**Table of crystals of space group P4/mmm with formation energies**

Below are 7 crystals of space group P4/mmm. The columns give their formation energies. These values come from PBEsol calculations in GPAW. The mean atomic mass is not a calculated result. It follows from the formula.

```
crystal,mean atomic mass (u),formation energy (eV/atom)
Ge3PbTeSe3,98.70,-0.18
Ag4BrCl3,77.22,-0.27
FeRuSi4,44.88,-0.44
Mg2AgPt,87.89,-0.53
NaMg4As2P,37.63,-0.54
Al2CoRh,53.95,-0.83
Cs4LiNiBr8,88.32,-1.40
```

In this table, the mean atomic mass and the formation energy show no clear relation. The mean atomic mass hardly differs between Mg2AgPt and Cs4LiNiBr8. It is 87.89 u and 88.32 u. The formation energy is clearly different, at −0.53 eV/atom and −1.40 eV/atom.